## Outward shift of the neighbours and maximum shift of a host atom for a set of point defects in crystals that contain cadmium

The table below gives outward shift of the neighbours and maximum shift of a host atom for 12 point defects in crystals that contain cadmium, calculated with PET-OMat-S+D3(BJ) using UPET.

```
crystal        crystal structure                                                defect  mean outward shift of neighbours (Å)  max. shift of a host atom (Å)
MgZn2CdTe2Se2               Cmm2                   Mg-on-Zn antisite, cell of 32 atoms                                  0.09                          0.111
MnCdS2                       R3m                          Mn vacancy, cell of 27 atoms                                  0.07                          0.227
Cd5HgS6                       Cm            Cd vacancy (site 3 of 5), cell of 23 atoms                                 -0.10                          0.178
Cd3Te2Se                    P3m1                          Se vacancy, cell of 23 atoms                                 -0.13                          0.853
Cd6TeSe2S3                    Cm            Cd vacancy (site 5 of 6), cell of 35 atoms                                 -0.13                          0.258
MgZn2CdS4                   P3m1                          Cd vacancy, cell of 31 atoms                                 -0.19                          0.203
Cd6Se5S                     P3m1            Cd vacancy (site 5 of 6), cell of 35 atoms                                 -0.22                          0.235
CdTe                    wurtzite                          Te vacancy, cell of 35 atoms                                 -0.23                          0.966
MgCd5Se6                    P3m1            Cd vacancy (site 1 of 5), cell of 47 atoms                                 -0.23                          0.266
Cd2TeSe                      R3m  Cd vacancy (next to 3 Se and 1 Te), cell of 27 atoms                                 -0.23                          0.447
MgZnCd2Te4                   I-4                          Mg vacancy, cell of 31 atoms                                 -0.31                          0.311
Zn4Cd2Te3S3                   Cm   Cd vacancy (next to 2 S and 2 Te), cell of 35 atoms                                 -0.43                          0.999
```

The largest maximum shift of a host atom here is that of the Cd vacancy in Zn4Cd2Te3S3, 0.999 Å, and the smallest is that of the Mg-on-Zn antisite in MgZn2CdTe2Se2, 0.111 Å. Across the table, a larger outward shift of the neighbours tends to go with a smaller maximum shift of a host atom.

The Se vacancy in Cd3Te2Se and the Cd vacancy in MgCd5Se6 are an example where the tendency fails: the outward shift of the neighbours of the Se vacancy in Cd3Te2Se is larger (-0.13 Å against -0.23 Å), and still its maximum shift of a host atom, 0.853 Å, is larger than the 0.266 Å found for the Cd vacancy in MgCd5Se6. Averaging the maximum shift of a host atom over the 7 crystals that contain tellurium gives 0.564 Å. The same average over the other crystals gives 0.222 Å.